# Computed mean nearest-neighbour distance, band gap and layer spacing of sheets that contain boron

We calculated mean nearest-neighbour distance, band gap and layer spacing for 11 sheets that contain boron. The method was rev-vdW-DF2. The program was VASP 6.6.1. The results are listed below.

| crystal | form | mean nearest-neighbour distance (Å) | band gap (eV) | layer spacing (Å) |
|---|---|---|---|---|
| B3P2N | 2 layers | 1.59 | 0.4 | 3.4535 |
| BAs | 5 layers | 1.96 | 0.0 | 3.6574 |
| BN | turned 180°, B over a hollow | 1.45 | 4.1 | 3.5243 |
| BP | 5 layers | 1.85 | 0.6 | 3.5808 |
| AlB5N6 | 2 layers | 1.49 | 2.7 | 6.4381 |
| B2O3 | 3 layers | 1.37 | 4.8 | 3.0496 |
| InB2N3 | 2 layers | 1.57 | 2.5 | 3.1619 |
| B2AsN | 2 layers | 1.60 | 1.4 | 4.4759 |
| BSb | parallel, Sb over B | 2.23 | 0.2 | 3.0913 |
| B2TeC | turned 180°, B over Te | 1.80 | 0.0 | 6.2240 |
| AlBCO | 2 layers | 1.71 | 0.8 | 5.6348 |

A larger band gap tends to go with a smaller mean nearest-neighbour distance. AlBCO and B3P2N are one exception to this. The band gap of AlBCO is larger (0.8 eV against 0.4 eV). Its mean nearest-neighbour distance is larger (1.71 Å against 1.59 Å).